Here we look at 11 point defects in crystals that contain sulfur. For each one, the table gives the gap between filled and empty levels and defect formation energy, calculated with PBE+D3(BJ) using GPAW.

```
crystal     crystal structure                                                                                             defect  gap between filled and empty levels (eV)  defect formation energy (eV)
ZrS2                CdI2 type                                                                  Zr interstitial, cell of 28 atoms                                       0.0                           2.8
W3MoS8                  P-6m2                                                          S vacancy (site 1 of 4), cell of 47 atoms                                       0.4                           3.5
HfSeS                    P2/m  Se-on-Hf antisite (next to 4 S and 2 Se), −3% biaxial strain in the (100) plane, cell of 24 atoms                                       0.2                           5.4
WSeS                    P-6m2                                                                        S vacancy, cell of 23 atoms                                       0.2                           3.8
W2Mo2Se3S5                 Pm                                          S-on-Mo antisite (next to 5 S and 1 Se), cell of 24 atoms                                       0.0                           5.6
In4Se3S                  P3m1                                                                 Se-on-S antisite, cell of 32 atoms                                       0.4                           0.2
ZrHfTi2S8                P2/m                                                  Hf-on-Ti antisite (site 1 of 2), cell of 24 atoms                                       0.1                          −0.8
HfTiS4                  P-3m1                                                                  Hf interstitial, cell of 25 atoms                                       0.0                          −2.7
Ga2SeS                   P3m1                                                   S-on-Se antisite (site 1 of 2), cell of 32 atoms                                       1.1                          −0.4
GaInSeS                  P3m1                                                In vacancy (next to 1 In and 3 S), cell of 47 atoms                                       0.0                           2.5
HfS2                CdI2 type                          Li interstitial, −1% biaxial strain in the (0001) plane, cell of 28 atoms                                       0.0                          −1.9
```

The defect formation energy and the gap between filled and empty levels show no clear connection in these results. The defect formation energy spans a range from −2.7 eV for the Hf interstitial in HfTiS4 up to 5.6 eV for the S-on-Mo antisite in W2Mo2Se3S5. These are the lowest and highest values in the table. For these defects, which are all neutral, the energies are based on exchanging atoms with the pure elements.